HSE06 calculations in VASP gave the gap between filled and empty levels and maximum atomic spin moment listed here for 18 point defects in crystals that contain magnesium. The geometries used here were relaxed with PBEsol beforehand.

| crystal | crystal structure | defect | gap between filled and empty levels (eV) | max. spin moment of an atom (μB) |
|---|---|---|---|---|
| MgSiN2 | I-42d | 25% Al | 0.00 | 0.20 |
| MgCdTe2 | R3m | 25% V, +0.75% biaxial strain in the (0001) plane | 0.00 | 2.67 |
| Mg2Si | antifluorite | Mg-on-Si antisite, cell of 24 atoms | 0.00 | 0.00 |
| MgSe | zinc blende | 3.7% Al | 0.00 | 0.06 |
| Mg2SiO4 | spinel | 25% Ga | 0.00 | 0.20 |
| MgZn5O6 | P3m1 | 16.7% N | 0.00 | 0.69 |
| MgO | rock salt | P-doped, cell of 32 atoms | 0.00 | 0.33 |
| Mg2AlIn3O8 | R-3m | In vacancy, cell of 27 atoms | 0.00 | 0.48 |
| RbMg2AsSe | I-4m2 | As vacancy, −1% biaxial strain in the (001) plane, cell of 24 atoms | 0.09 | 0.05 |
| Mg2SiSnN4 | I-4 | Mg-on-Si antisite, cell of 40 atoms | 0.19 | 0.29 |
| Mg3As2 | P4_2/nmc | As vacancy (site 1 of 3), cell of 39 atoms | 0.20 | 0.03 |
| Mg3CdS4 | R3m | In-doped, −1.5% biaxial strain in the (111) plane, cell of 32 atoms | 0.25 | 0.30 |
| MgSnAs2 | I-42d | As vacancy, cell of 31 atoms | 0.30 | 0.10 |
| CaMg2I6 | – | I vacancy (next to 3 Mg), sheet, cell of 26 atoms | 1.15 | 0.05 |
| MgI2 | – | Mg-on-I antisite, sheet, cell of 36 atoms | 1.35 | 0.09 |
| Cs2Mg2I3Br3 | Pm | 11.1% Te | 1.49 | 0.42 |
| MgZnO2 | P-6m2 | Cu-doped, cell of 32 atoms | 3.00 | 0.75 |
| MgF2 | Pa-3 | 25% Cu | 4.81 | 0.84 |

No clear trend connects maximum atomic spin moment with gap between filled and empty levels in this table.